The following values of density of states near the Fermi level, formation energy and mean nearest-neighbour distance for 8 crystals of space group Imm2 that contain nitrogen are calculated, not measured. The calculations used LDA as implemented in VASP 6.6.1.

```
crystal,DOS within 0.2 eV of the Fermi level (states/eV per atom),formation energy (eV/atom),mean nearest-neighbour distance (Å)
Cr3MoN2,0.73,-0.59,1.93
Al2GaAsN2,0.14,-0.89,1.99
Ti3MoN2,0.66,-1.38,2.00
TiNbVN3,0.55,-1.67,2.06
Zr3MoN2,0.55,-1.29,2.13
ZrTaNbN3,0.38,-1.65,2.18
ZrHf3N4,0.24,-2.17,2.23
ZrHf2CN2,0.26,-1.85,2.24
```

The largest mean nearest-neighbour distance here belongs to ZrHf2CN2 (2.24 Å), and the smallest to Cr3MoN2 (1.93 Å). As a rule, though not always, a higher formation energy comes with a smaller mean nearest-neighbour distance. The tendency does not hold for Zr3MoN2 and Ti3MoN2. Although Zr3MoN2 has a higher formation energy (-1.29 eV/atom, against -1.38 eV/atom for Ti3MoN2), its mean nearest-neighbour distance of 2.13 Å is larger than the 2.00 Å of Ti3MoN2.